**Table of surface energy and mean nearest-neighbour distance for films with (110) faces**

The following table gives calculated surface energy and mean nearest-neighbour distance for 9 films with (110) faces. The calculations used PET-MAD-S 1.6 as implemented in UPET.

| crystal | crystal structure | film | surface energy (J/m²) | mean nearest-neighbour distance (Å) |
|---|---|---|---|---|
| TiPtSi(110) | half-Heusler | 8.3 Å | 2.2 | 2.474 |
| HfPtGe(110) | half-Heusler | 6.5 Å | 2.1 | 2.600 |
| InN(110) | zinc blende | 5.3 Å | 1.5 | 2.084 |
| CdSe(110) | zinc blende | 10.9 Å | 0.4 | 2.612 |
| V(110) | bcc | 6.4 Å | 2.7 | 2.504 |
| NaCl(110) | rock salt | 12.1 Å | 0.4 | 2.735 |
| ScN(110) | rock salt | 11.1 Å | 3.1 | 2.157 |
| GeSnTe2(110) | P4/mmm | 12.2 Å | 0.1 | 2.843 |
| BN(110) | zinc blende | 11.5 Å | 2.9 | 1.526 |

Of all entries, the largest mean nearest-neighbour distance belongs to GeSnTe2(110) (2.843 Å) and the smallest mean nearest-neighbour distance to BN(110) (1.526 Å). As the surface energy increases, the mean nearest-neighbour distance tends to decrease. V(110) has a higher surface energy than InN(110) (2.7 J/m² against 1.5 J/m²), yet its mean nearest-neighbour distance is larger, at 2.504 Å against 2.084 Å.